The following values of lattice parameter a and electronic permittivity were calculated for 9 crystals of space group Fm-3m that contain chlorine with PBEsol, using VASP 6.6.1.

| crystal | a (Å) | electronic relative permittivity |
|---|---|---|
| Tl2AgBiCl6 | 10.53 | 5.14 |
| Cs2AgSbCl6 | 10.57 | 4.84 |
| Rb2AgSbCl6 | 10.50 | 4.74 |
| K2AgSbCl6 | 10.47 | 4.70 |
| K2TiCl6 | 9.71 | 3.57 |
| CsKCd2Cl6 | 10.37 | 3.44 |
| Cs2NaSbCl6 | 10.70 | 3.25 |
| Cs2ZrCl6 | 10.35 | 3.07 |
| Cs2LiLaCl6 | 10.58 | 3.03 |

The largest lattice parameter a in the table belongs to Cs2NaSbCl6, at 10.70 Å. The smallest lattice parameter a belongs to K2TiCl6, at 9.71 Å. Within this set, the electronic permittivity does not follow the lattice parameter a in any clear way.